## Films that contain tungsten compared by surface energy and density of states near the Fermi level

The table lists the surface energy and density of states near the Fermi level of 7 films that contain tungsten. All values were calculated with PBEsol in GPAW.

```
crystal      crystal structure    film  surface energy (J/m²)  DOS within 0.2 eV of the Fermi level (states/eV per atom)
TaWGe4(100)               Cmmm   9.4 Å                  2.007                                                        0.6
WSiGe(100)                C2/m  12.4 Å                  2.194                                                        0.5
CoWP(001)                 Pnma   6.7 Å                  2.864                                                        0.7
Ta2WMo(010)               Immm   9.2 Å                  2.877                                                        0.8
Ta2VW3(010)               Cmmm   6.8 Å                  3.148                                                        0.9
WMoN(11-20)                R3m   7.2 Å                  3.205                                                        0.8
WMo2C3(010)                 Cm   8.7 Å                  3.891                                                        0.4
```

The surface energy does not follow the density of states near the Fermi level in any clear way here.